Log entry: maximum gap near the Fermi level and outward shift of the neighbours of point defects in crystals that contain zinc

This entry collects 13 point defects in crystals that contain zinc. For each one I list the maximum gap near the Fermi level and outward shift of the neighbours, calculated in the unnamed code at the PBEsol level.

\begin{tabular}{lrrrr}
\hline
crystal & crystal structure & defect & max. gap near the Fermi level (eV) & mean outward shift of neighbours (Å) \\
\hline
Zn3HgS4 & P-4m2 & Hg-on-Zn antisite (site 1 of 2), +1.2\% biaxial strain in the (001) plane, cell of 32 atoms & 0.97 & 0.169 \\
Mg3Zn2S5 & I4/mmm & S vacancy (next to 5 Mg and 1 Zn), cell of 49 atoms & 0.40 & 0.097 \\
Mg3ZnSi4N8 & P1 & N vacancy (site 2 of 8), cell of 31 atoms & 1.72 & 0.031 \\
ZnCd3S4 & P-43m & S vacancy, cell of 31 atoms & 1.86 & -0.257 \\
MgZnO2 & P3m1 & O vacancy (site 1 of 6), cell of 47 atoms & 0.87 & 0.019 \\
Zn2SeS & P3m1 & Se-on-S antisite (site 2 of 3), cell of 48 atoms & 1.45 & 0.081 \\
ZnCdHgTe3 & P3m1 & Hg-on-Te antisite (next to 3 Hg and 1 Zn), −2.4\% biaxial strain in the (0001) plane, cell of 24 atoms & 0.41 & -0.076 \\
MgZn5Te3S3 & Pm & Zn vacancy (site 5 of 5), cell of 23 atoms & 0.98 & -0.179 \\
Zn2Cd2SeS3 & R3m & S-on-Se antisite, cell of 32 atoms & 1.12 & -0.080 \\
MgZn3F8 & Immm & F vacancy (site 2 of 3), cell of 35 atoms & 3.09 & -0.035 \\
MgZn7O8 & Amm2 & Mg-on-Zn antisite (site 3 of 4), cell of 32 atoms & 1.00 & -0.004 \\
Mg2ZnO3 & P-3m1 & Mg-on-Zn antisite, cell of 48 atoms & 3.08 & -0.020 \\
MgZn6Te2Se5 & R3m & Se vacancy (site 4 of 5), cell of 41 atoms & 0.44 & -0.036 \\
\hline
\end{tabular}

Of all rows, the Hg-on-Zn antisite in Zn3HgS4 shows the largest outward shift of the neighbours, at 0.169 Å. The smallest outward shift of the neighbours belongs to the S vacancy in ZnCd3S4, at -0.257 Å. I find no clear relation between the outward shift of the neighbours and the maximum gap near the Fermi level in this table. Taking only the 3 crystals that contain cadmium, I get a mean outward shift of the neighbours of -0.138 Å. The others give 0.012 Å.